## Point defects in crystals that contain sulfur and their calculated change in volume per atom and distance to the site's neighbours

For 9 point defects in crystals that contain sulfur, the change in volume per atom and distance to the site's neighbours listed in the table are results of calculations carried out with VASP at the rev-vdW-DF2 level.

```
crystal,crystal structure,defect,change in volume (%),mean distance to neighbours (Å)
ZnIn2S4,R3m,25% Sb,4.996,2.89
MoTeS,P3m1,25% Bi,4.436,2.96
GeSb2S4,R3m,"Br-doped, cell of 28 atoms",3.115,2.98
PdPtSe2S2,P-1,25% Br,1.494,2.74
GaS,P6_3/mmc,6.25% Hg,0.536,2.55
Ga2In2Te3S,P3m1,12.5% Mg,-1.138,2.60
Mo4Te6SeS,Pm,8.33% Sb,-1.579,2.74
Hf2Se3S,P3m1,"Nb-doped, cell of 24 atoms",-1.774,2.58
HgS,P3_221,16.7% Al,-10.252,2.51
```

The largest change in volume per atom in the set belongs to ZnIn2S4 with 25% Sb (4.996 %), and the smallest to HgS with 16.7% Al (-10.252 %). Taken together, the entries show the change in volume per atom growing with the distance to the site's neighbours in most cases, so that a larger distance to the site's neighbours mostly goes with a larger change in volume per atom. One pair that goes against it is Br-doped GeSb2S4 and ZnIn2S4 with 25% Sb. Although Br-doped GeSb2S4 has the larger distance to the site's neighbours, 2.98 Å compared with 2.89 Å, its change in volume per atom of 3.115 % is smaller than the 4.996 % of ZnIn2S4 with 25% Sb.